**Tin vacancies and their calculated density of states near the Fermi level, maximum shift of a host atom, defect formation energy and outward shift of the neighbours**

Calculations with the unnamed code at the r2SCAN level yielded the density of states near the Fermi level, maximum shift of a host atom, defect formation energy and outward shift of the neighbours reported below for 9 tin vacancies.

| crystal | crystal structure | defect | DOS within 0.4 eV of the Fermi level (states/eV per atom) | max. shift of a host atom (Å) | defect formation energy (eV) | mean outward shift of neighbours (Å) |
|---|---|---|---|---|---|---|
| Si9GeSn4 | R3m | Sn vacancy (site 1 of 4), cell of 41 atoms | 0.15 | 0.554 | -0.4 | -0.52 |
| Si5GeSnPb | Cm | Sn vacancy, cell of 31 atoms | 0.23 | 1.441 | 1.8 | -0.48 |
| SiGeSn | P3m1 | Sn vacancy (next to 4 Ge), cell of 23 atoms | 0.28 | 0.503 | 2.7 | -0.30 |
| La5Sn3 | P6_3/mcm | Sn vacancy, cell of 31 atoms | 1.02 | 0.137 | 1.1 | 0.03 |
| SiGe7Sn2 | Cm | Sn vacancy (next to 4 Ge), cell of 29 atoms | 0.21 | 0.510 | 2.7 | -0.36 |
| SiGe6Sn | P3m1 | Sn vacancy, cell of 31 atoms | 0.18 | 0.408 | 2.1 | -0.31 |
| Pd9Sn2Bi | P4/mmm | Sn vacancy, cell of 23 atoms | 0.56 | 0.097 | 3.1 | -0.02 |
| CuAuSn2 | P3m1 | Sn vacancy (site 2 of 6), cell of 35 atoms | 0.34 | 0.058 | 1.0 | -0.04 |
| SiGeSn2 | P3m1 | Sn vacancy (next to 4 Sn), cell of 31 atoms | 0.24 | 0.546 | 1.2 | -0.49 |

The density of states near the Fermi level and the outward shift of the neighbours tend to increase together, so that crystals whose density of states near the Fermi level is higher mostly show a larger outward shift of the neighbours. Not all pairs follow the trend. For the Sn vacancy in SiGeSn2, the density of states near the Fermi level is higher than for the Sn vacancy in SiGe6Sn (0.24 states/eV per atom against 0.18 states/eV per atom), while the outward shift of the neighbours of the Sn vacancy in SiGeSn2 (-0.49 Å) is smaller than that of the Sn vacancy in SiGe6Sn (-0.31 Å). Of all entries, the Sn vacancy in La5Sn3 shows the highest density of states near the Fermi level, 1.02 states/eV per atom, and the Sn vacancy in Si9GeSn4 the lowest, 0.15 states/eV per atom.